The table below lists the density of states near the Fermi level and volume per atom of 12 crystals of space group Cmcm, all calculated with r2SCAN+rVV10 in the unnamed plane-wave code.

```
crystal,DOS within 0.2 eV of the Fermi level (states/eV per atom),volume per atom (Å³)
ScZnPd,0.558,16.849
MoSe3,0.469,24.214
SrNiS2O,0.440,16.846
CoPbH3,0.440,11.137
SrPdS2O,0.408,18.370
NbSi2,0.378,14.929
SrCuO2,0.367,13.301
Ag2Sn,0.275,19.496
Ag2Au,0.269,17.058
NiB,0.262,7.850
InAg2,0.260,18.515
TiSi2,0.244,14.077
```

Of all the crystals here, MoSe3 has the largest volume per atom (24.214 Å³) and NiB the smallest (7.850 Å³). There is no clear trend linking density of states near the Fermi level and volume per atom among these crystals. The density of states near the Fermi level barely differs between NiB (0.262 states/eV per atom) and InAg2 (0.260 states/eV per atom), but the volume per atom clearly does, at 7.850 Å³ and 18.515 Å³.